## Results for crystals that contain carbon: bulk modulus, elastic constant C44, mean nearest-neighbour distance and formation energy

Below are the bulk modulus, elastic constant C44, mean nearest-neighbour distance and formation energy of 6 crystals that contain carbon. All values come from r2SCAN calculations run in the unnamed code.

| crystal | structure | bulk modulus (GPa) | C44 (GPa) | mean nearest-neighbour distance (Å) | formation energy (eV/atom) |
|---|---|---|---|---|---|
| NbC | rock salt | 313 | 177.27 | 2.241 | −0.693 |
| TaW2C3 | P-6m2 | 366 | 222.34 | 2.202 | −0.257 |
| NbV3C4 | Pm-3m | 312 | 200.02 | 2.125 | −0.549 |
| HfSiC2 | P3m1 | 174 | 21.38 | 1.970 | −0.203 |
| TaSiC2 | P6_3mc | 209 | 81.91 | 1.961 | −0.008 |
| LuB2C2 | P4/mbm | 193 | 88.71 | 1.734 | −0.529 |

In general, a higher bulk modulus goes with a larger mean nearest-neighbour distance in this table. Compare TaW2C3 and NbC: the bulk modulus is 366 GPa for TaW2C3 and 313 GPa for NbC, so TaW2C3 has the higher bulk modulus. Its mean nearest-neighbour distance is nevertheless smaller, at 2.202 Å against 2.241 Å. NbC shows the largest mean nearest-neighbour distance in the table (2.241 Å). The smallest mean nearest-neighbour distance belongs to LuB2C2 (1.734 Å).